Below are the band gaps of 15 crystals that contain aluminium. They were calculated with GPAW, using TASK. These calculations started from structures that had already been relaxed with r2SCAN. Unlike the other columns, the mean atomic mass was obtained from the formula alone.

\begin{tabular}{lrrr}
\hline
crystal & structure & band gap (eV) & mean atomic mass (u) \\
\hline
Al2Ga3Sb5 & Imm2 & 1.5 & 87 \\
AlIn3As4 & P-43m & 1.3 & 84 \\
AlAgSiTe2Se2 & C2 & 2.6 & 82 \\
AlInAs2 & P-4m2 & 1.9 & 73 \\
Al2Ga3As5 & Imm2 & 2.3 & 64 \\
Al3InAs4 & Amm2 & 2.2 & 62 \\
GaAlAs2 & P3m1 & 1.8 & 62 \\
Al5Ga3As8 & Cm & 2.1 & 59 \\
AlAs & zinc blende & 2.4 & 51 \\
Al3InAs2P2 & Pmm2 & 2.2 & 51 \\
LiAlSe2 & R3m & 2.5 & 48 \\
Sc2AlIn3N6 & C2/m & 3.0 & 45 \\
LaYAl2O6 & P-3m1 & 5.6 & 38 \\
Sc2AlInN4 & P4mm & 0.9 & 36 \\
Al4GaP4N & Imm2 & 1.4 & 32 \\
\hline
\end{tabular}

The band gap showed no clear dependence on mean atomic mass across the table. It was not shown by calculations of this kind that all of these crystals can be made, and some exist only on paper.